### Calculated Fermi velocity and density of states near the Fermi level of crystals of two elements

For 9 crystals of two elements, the table gives the Fermi velocity and density of states near the Fermi level obtained from optB88-vdW calculations in SIESTA. Before these calculations, all structures were relaxed with PBEsol. The column of mean atomic mass needs no calculation, since it follows from the formula.

| crystal | structure | mean Fermi velocity (×10⁵ m/s) | mean atomic mass (u) | DOS within 0.2 eV of the Fermi level (states/eV per atom) |
|---|---|---|---|---|
| TiB | rock salt | 5.8 | 29.3 | 0.59 |
| LaC2 | I4/mmm | 7.4 | 54.3 | 0.33 |
| AlPd | CsCl type | 10.9 | 66.7 | 0.30 |
| SrGa2 | P6/mmm | 5.3 | 75.7 | 0.44 |
| YGa2 | P6/mmm | 6.3 | 76.1 | 0.40 |
| CoRu2 | fluorite | 3.1 | 87.0 | 1.54 |
| PdTe2 | CdI2 type | 6.7 | 120.5 | 0.48 |
| AlOs3 | Fm-3m | 2.6 | 149.4 | 1.05 |
| HgPd | P4/mmm | 9.9 | 153.5 | 0.26 |

Among these crystals, CoRu2 has the highest density of states near the Fermi level, at 1.54 states/eV per atom, while HgPd has the lowest, at 0.26 states/eV per atom. Taken over the whole table, a lower Fermi velocity is mostly found together with a higher density of states near the Fermi level. An exception is TiB against SrGa2: TiB has the higher density of states near the Fermi level of the two (0.59 states/eV per atom against 0.44 states/eV per atom), yet its Fermi velocity of 5.8 ×10⁵ m/s is higher than that of SrGa2 (5.3 ×10⁵ m/s). On average, the density of states near the Fermi level is 0.35 states/eV per atom for the 3 crystals that contain palladium and 0.72 states/eV per atom for the rest.